We calculate the outward shift of the neighbours and maximum shift of a host atom of 8 silicon vacancies in crystals that contain silicon with PBEsol, using VASP, and collect the results in the table below.

```
crystal    crystal structure                                                     defect  mean outward shift of neighbours (Å)  max. shift of a host atom (Å)
TaSiC2                  P3m1                 Si vacancy (site 2 of 4), cell of 47 atoms                                  0.45                            0.5
Pd2Si                  P-62m                 Si vacancy (site 1 of 2), cell of 26 atoms                                  0.05                            0.2
Li15Si4                I-43d                               Si vacancy, cell of 37 atoms                                  0.11                            0.2
MoSiGe                  I4mm                               Si vacancy, cell of 26 atoms                                 −0.01                            0.2
TiNiSi4                 R-3m                 Si vacancy (7-fold site), cell of 23 atoms                                 −0.01                            0.1
ZrHfSi2O8              I-4m2                 Si vacancy (site 2 of 2), cell of 35 atoms                                  0.04                            0.1
NbWSi4                  Cmmm  Si vacancy (next to 3 Nb, 5 Si and 2 W), cell of 35 atoms                                  0.01                            0.1
HfTiSi4                 F222                Si vacancy (10-fold site), cell of 35 atoms                                 −0.01                            0.1
```

You can see a tendency for the maximum shift of a host atom to be larger where the outward shift of the neighbours is larger. The tendency breaks for the Si vacancy in ZrHfSi2O8 and the Si vacancy in MoSiGe. With 0.04 Å against −0.01 Å, the outward shift of the neighbours of the Si vacancy in ZrHfSi2O8 is larger, yet its maximum shift of a host atom (0.1 Å) is smaller than that of the Si vacancy in MoSiGe (0.2 Å).